## Computed density, formation energy, volume per atom and minimum direct gap of crystals of space group I4_1/amd

Below are the density, formation energy, volume per atom and minimum direct gap of 8 crystals of space group I4_1/amd. All values come from r2SCAN calculations run in VASP.

```
crystal	density (g/cm³)	formation energy (eV/atom)	volume per atom (Å³)	minimum direct gap (eV)
YVS4	3.1	-1.442	24.1	0.96
BaAg2O2	6.9	-1.315	18.5	2.16
BaAu2O2	9.8	-1.306	19.1	1.98
BaCu2O2	6.0	-1.524	16.5	1.65
ZrO2	4.7	-3.755	14.4	4.69
MgZnO2	5.3	-2.304	9.5	3.88
ZrHfO4	8.5	-3.795	10.8	4.03
CaZnO2	4.8	-2.369	11.9	3.64
```

Across the table, YVS4 is at the top end of the volume per atom range with 24.1 Å³, and MgZnO2 is at the bottom end with 9.5 Å³. In general, a larger minimum direct gap goes with a smaller volume per atom in this table. The tendency does not hold for ZrO2 and MgZnO2. Although ZrO2 has a larger minimum direct gap (4.69 eV against 3.88 eV), its volume per atom is larger (14.4 Å³ against 9.5 Å³). Moving down the group in BaCu2O2 16.5 Å³, BaAg2O2 18.5 Å³, BaAu2O2 19.1 Å³, the volume per atom grows steadily.